For 10 crystals of space group Im-3m that contain germanium, density and lattice parameter a were calculated with PBE in VASP and are given in the table. The mean atomic mass came from the formula, not from the calculations.

| crystal | mean atomic mass (u) | density (g/cm³) | a (Å) |
|---|---|---|---|
| GeAs3 | 74.3 | 6.10 | 5.452 |
| Al3Ru4Ge | 69.7 | 8.54 | 6.008 |
| AlRu4Ge3 | 81.1 | 9.77 | 6.043 |
| Ti4Co7Ge6 | 61.2 | 7.69 | 7.658 |
| Ta4Co7Ge6 | 92.5 | 11.31 | 7.730 |
| Hf4Co7Ge6 | 91.9 | 10.77 | 7.839 |
| Zr4Co7Ge6 | 71.4 | 8.23 | 7.883 |
| Hf4Ni7Ge6 | 91.8 | 10.46 | 7.913 |
| Zr4Ni7Ge6 | 71.3 | 7.99 | 7.955 |
| Hf4Pt7Ge6 | 148.0 | 14.40 | 8.340 |

A tendency showed between density and mean atomic mass: the two mostly rose together. Al3Ru4Ge and GeAs3 did not fit the tendency. Al3Ru4Ge had the higher density, 8.54 g/cm³ against 6.10 g/cm³, and still the lower mean atomic mass, 69.7 u against 74.3 u. Although the atoms of GeAs3 were heavier on average than those of Al3Ru4Ge, GeAs3 was the less dense of the two, because its atoms took up more room (20.3 Å³ per atom against 13.6 Å³). Since density is the mean atomic mass divided by the volume per atom, this accounts for the difference. Averaged over the 3 crystals that contain hafnium, the density was 11.88 g/cm³. For the rest it was 8.52 g/cm³. At the top of the range in density stood Hf4Pt7Ge6 with 14.40 g/cm³, and at the bottom GeAs3 with 6.10 g/cm³. Down the group (Ti4Co7Ge6 7.69 g/cm³, Zr4Co7Ge6 8.23 g/cm³, Hf4Co7Ge6 10.77 g/cm³), the density went up step by step.

Measured volumes are usually slightly smaller than those from PBE, so the calculated densities are slightly too low.